Collected here are 17 crystals that contain strontium together with their minimum direct gap and volume per atom, as calculated in CP2K with PBE+D3(BJ). Only the mean atomic mass is not a calculated result. It is obtained from the formula.

| crystal | mean atomic mass (u) | minimum direct gap (eV) | volume per atom (Å³) |
|---|---|---|---|
| SrCaH4 (Pmn2_1) | 22 | 3.9 | 13.03 |
| SrZn2N2 (P-3m1) | 49 | 0.6 | 13.47 |
| SrAl2B2O7 (R32) | 23 | 4.8 | 14.18 |
| SrF2 (fluorite) | 42 | 6.9 | 16.71 |
| BaSrF4 (P4/mmm) | 50 | 6.6 | 18.61 |
| Sr2NF (R-3m) | 52 | 1.7 | 18.92 |
| SrZn2P2 (P-3m1) | 56 | 0.9 | 20.03 |
| SrBrF (P4/nmm) | 62 | 5.1 | 22.03 |
| SrCuBiS3 (Cmcm) | 76 | 1.7 | 22.03 |
| SrCuBiSe3 (Cmcm) | 100 | 1.3 | 24.64 |
| SrCa3Zn2P4 (Amm2) | 46 | 0.3 | 25.98 |
| Sr2IN (R-3m) | 79 | 1.9 | 26.55 |
| SrSeS (Cc) | 66 | 0.9 | 26.94 |
| SrCa3Zn2As4 (Amm2) | 64 | 0.2 | 28.25 |
| SrAl2B2Se7 (R32) | 60 | 1.9 | 30.99 |
| SrZnAsI (Pmm2) | 89 | 1.5 | 37.63 |
| SrPbAsI (Pmm2) | 124 | 1.1 | 45.47 |

The volume per atom and the mean atomic mass largely go together: a larger volume per atom usually comes with a higher mean atomic mass. Not every pair fits, however. Compared with SrCuBiSe3, SrAl2B2Se7 has the larger volume per atom, 30.99 Å³ against 24.64 Å³, and still its mean atomic mass of 60 u is lower than the 100 u of SrCuBiSe3. If we separate the 3 crystals that contain arsenic from the rest, their mean volume per atom is 37.12 Å³, compared with 21.01 Å³ for the rest.